For this table I ran UPET with PET-OMAD-S on 13 crystals that contain silicon and took their density and volume per atom from the output. Keep in mind that the mean atomic mass is not a computed result. It is fixed by the composition.

| crystal | structure | density (g/cm³) | mean atomic mass (u) | volume per atom (Å³) |
|---|---|---|---|---|
| HfWSi2 | P4/mmm | 11.1 | 104.62 | 15.602 |
| LuNi2Si2 | I4/mmm | 8.2 | 69.71 | 14.121 |
| TaNbV2Si4 | Pmmm | 7.2 | 61.01 | 14.111 |
| SiGeSnPb | Pmm2 | 6.1 | 106.66 | 29.091 |
| SiSnC2 | P6_3mc | 5.4 | 42.70 | 13.063 |
| Cu2HgSiS4 | I-42m | 5.4 | 60.50 | 18.744 |
| Co2NiRuSi8 | R3m | 5.3 | 41.86 | 13.149 |
| Si3GeSn2N8 | Pm | 4.8 | 36.17 | 12.627 |
| SiGeSn2Se4S4 | C2 | 4.1 | 65.19 | 26.668 |
| NaLiSi2Ge2N6 | Cm | 3.9 | 26.28 | 11.066 |
| HfSi2O6 | C2 | 3.9 | 36.74 | 15.535 |
| Si4GeC5 | Cm | 3.8 | 24.50 | 10.639 |
| ZrSi4C5 | P3m1 | 3.8 | 26.36 | 11.450 |

As far as I can see, mean atomic mass and volume per atom tend to rise together here. LuNi2Si2 and Cu2HgSiS4 don't fit the trend. Although LuNi2Si2 has the higher mean atomic mass (69.71 u versus 60.50 u), its volume per atom is smaller: 14.121 Å³ against 18.744 Å³. The same happens with HfWSi2 and SiGeSn2Se4S4. The mean atomic mass is 104.62 u for HfWSi2 and 65.19 u for SiGeSn2Se4S4, so the mean atomic mass of HfWSi2 is higher, and still the volume per atom of HfWSi2 (15.602 Å³) is smaller than that of SiGeSn2Se4S4 (26.668 Å³). Keep in mind that a calculation like this does not show whether each crystal can be made, and a few exist only on paper.